Computed electron affinity, ionisation energy and band gap in a set of films with (100) faces

The table below lists electron affinity, ionisation energy and band gap for 7 films with (100) faces, calculated with PBE in Quantum ESPRESSO. Before these calculations, the structures were relaxed with r2SCAN, which is not the method used here.

| crystal | crystal structure | film | electron affinity (eV) | ionisation energy (eV) | band gap (eV) |
|---|---|---|---|---|---|
| ZrSiGe2O8(100) | Cmmm | 9.3 Å | 5.7 | 6.83 | 1.097 |
| SiO2(100) | P4_12_12 | 10.1 Å | 4.2 | 6.74 | 2.522 |
| In2O3(100) | C2/m | 11.6 Å | 5.5 | 6.30 | 0.784 |
| AlInP2(100) | Pmn2_1 | 8.0 Å | 3.7 | 5.64 | 1.933 |
| ZrSeO(100) | P4/nmm | 3.6 Å | 4.3 | 5.63 | 1.288 |
| NaNO2(100) | Imm2 | 8.9 Å | 3.2 | 5.41 | 2.253 |
| Pb4TeSeS2(100) | C2/m | 14.1 Å | 4.1 | 5.36 | 1.247 |

The largest band gap in the table is that of SiO2(100), at 2.522 eV, and the smallest is that of In2O3(100), at 0.784 eV. The data indicate that a smaller electron affinity is usually found alongside a larger band gap. Compared with AlInP2(100), SiO2(100) has a larger band gap, 2.522 eV against 1.933 eV. Its electron affinity, however, is larger: 4.2 eV against 3.7 eV.